Below are density of states near the Fermi level, basal-plane phonon-limited resistivity at 300 K, c-axis product of resistivity and mean free path and electron mean free path at 300 K for 9 crystals of space group P3m1. Every value is a calculated result. The calculations used r2SCAN and were run in the unnamed code.

```
crystal    DOS within 0.2 eV of the Fermi level (states/eV per atom)  basal-plane phonon-limited resistivity at 300 K (μΩ cm)  c-axis product of resistivity and mean free path (×10⁻¹⁶ Ω m²)  electron mean free path at 300 K (nm)
Cu3AgPt2                                                         0.3                                                        3                                                          14.757                                  26.66
Al2Cu3Ag                                                         0.3                                                        7                                                           9.843                                  15.48
NbVBC                                                            0.4                                                       15                                                           7.734                                   6.38
WMoC                                                             0.5                                                       17                                                           6.332                                   5.82
Ta2Nb2CN                                                         0.4                                                       22                                                           9.794                                   6.31
TaNb2MoC2                                                        0.3                                                       23                                                          15.605                                   8.30
PdTeSe                                                           0.4                                                       25                                                          17.840                                   6.43
AlWMoC                                                           0.6                                                       30                                                          22.402                                   4.06
ZrNbCN                                                           0.2                                                       32                                                          17.367                                  12.84
```

For ZrNbCN, the basal-plane phonon-limited resistivity at 300 K is 32 μΩ cm. No other crystal in the table reaches this value. At the other end, Cu3AgPt2 has the lowest basal-plane phonon-limited resistivity at 300 K, 3 μΩ cm. In this table, a larger c-axis product of resistivity and mean free path tends to go with a higher basal-plane phonon-limited resistivity at 300 K. The tendency has exceptions. The tendency does not hold for every pair. For Cu3AgPt2, the c-axis product of resistivity and mean free path is larger than for WMoC (14.757 ×10⁻¹⁶ Ω m² and 6.332 ×10⁻¹⁶ Ω m²), but the basal-plane phonon-limited resistivity at 300 K is lower (3 μΩ cm and 17 μΩ cm). Al2Cu3Ag and Ta2Nb2CN have nearly the same c-axis product of resistivity and mean free path, 9.843 ×10⁻¹⁶ Ω m² and 9.794 ×10⁻¹⁶ Ω m². Their basal-plane phonon-limited resistivity at 300 K differs clearly, with 7 μΩ cm for Al2Cu3Ag and 22 μΩ cm for Ta2Nb2CN.